Here 11 films that contain nitrogen are listed with minimum direct gap and mean nearest-neighbour distance. These values were calculated in VASP with PBEsol.

```
crystal         crystal structure                    film  minimum direct gap (eV)  mean nearest-neighbour distance (Å)
YSc2InN4(100)              I4/mmm                   4.6 Å                    1.193                                 2.18
Sc2GaN3(110)               I4/mmm                   6.6 Å                    1.239                                 2.12
Sc2InN3(10-10)              P-3m1                  11.1 Å                    0.390                                 2.12
LiZnN(110)           half-Heusler                   5.2 Å                    0.719                                 2.03
Al2PN(010)                     Cm                  15.6 Å                    2.457                                 1.99
AlGa2N3(100)               Cmc2_1                   4.7 Å                    1.526                                 1.85
ScAl3N4(010)                   Cm                   6.4 Å                    2.606                                 1.85
GaAlN2(100)                Pmn2_1                   6.3 Å                    2.303                                 1.84
AlBN2(11-20)                    –  9 Å, Al at the surface                    2.720                                 1.59
GaB2N3(100)                  Imm2                   6.8 Å                    2.239                                 1.58
GaNO4(100)                    I-4                   9.1 Å                    3.206                                 1.43
```

The minimum direct gap ranges from 0.390 eV for Sc2InN3(10-10) to 3.206 eV for GaNO4(100). A larger mean nearest-neighbour distance mostly goes with a smaller minimum direct gap. This is a tendency, not a strict rule. One exception is ScAl3N4(010). Its mean nearest-neighbour distance of 1.85 Å exceeds the 1.58 Å of GaB2N3(100). Its minimum direct gap, 2.606 eV, is nevertheless larger than the 2.239 eV of GaB2N3(100). Averaged over the 5 crystals that contain aluminium, the minimum direct gap is 2.322 eV. Averaged over the others, it is 1.498 eV.